**Calculated minimum direct gaps for a set of crystals that contain bromine**

Below are 9 crystals that contain bromine with their minimum direct gaps. The values were calculated with PBE0@PBE, using GPAW 26.7.0. The crystal structures had been relaxed with PBEsol before these calculations. Unlike the other columns, the mean atomic mass follows directly from the formula.

```
crystal      structure  minimum direct gap (eV)  mean atomic mass (u)
Cs2Ca2BrCl5       Cmmm                    7.205                  60.3
K2Ca2BrCl5        Cmmm                    6.505                  41.6
Cs2BrClO6           Cm                    6.380                  47.7
K2SnBr6          Fm-3m                    2.893                  75.1
CsBr         rock salt                    6.337                 106.4
NaAgBr2           R-3m                    4.363                  72.7
Rb2Ca2BrCl5       Cmmm                    6.750                  50.8
Li4BrCl3          C2/m                    7.648                  26.8
RbBr         rock salt                    6.253                  82.7
```

The minimum direct gap and the mean atomic mass mostly run opposite: where the minimum direct gap is larger, the mean atomic mass tends to be lower. An exception is Cs2Ca2BrCl5: its minimum direct gap is larger than that of K2Ca2BrCl5 (7.205 eV against 6.505 eV), yet its mean atomic mass is higher (60.3 u against 41.6 u). The minimum direct gap increases step by step along K2Ca2BrCl5 6.505 eV, Rb2Ca2BrCl5 6.750 eV, Cs2Ca2BrCl5 7.205 eV, where only one element moves down a group.